Calculated electron affinity and net spin moment per atom of single layers

The data cover 10 single layers. Their electron affinity and net spin moment per atom were computed in VASP at the r2SCAN level.

| crystal | electron affinity (eV) | net moment per atom (μB) |
|---|---|---|
| CuF2 | 6.42 | 0.33 |
| CrAsS4 | 5.49 | 0.50 |
| CoCl2 | 5.40 | 1.00 |
| Cr2AsPS8 | 5.33 | 0.50 |
| Zn3CoBr8 | 5.27 | 0.25 |
| Zn3NiBr8 | 5.05 | 0.17 |
| CoI2 | 4.97 | 1.00 |
| TiBr3 | 4.92 | 0.25 |
| MnH2O2 | 1.24 | 1.00 |
| FeH2O2 | 1.07 | 0.80 |

- CoI2 and TiBr3 have nearly the same electron affinity, at 4.97 eV and 4.92 eV. Their values of the net spin moment per atom differ clearly, at 1.00 μB and 0.25 μB.
- These data show no clear dependence of the net spin moment per atom on the electron affinity.
- Split the table by whether the crystals contain bromine. The 3 that do have a mean net spin moment per atom of 0.22 μB. The others average 0.73 μB.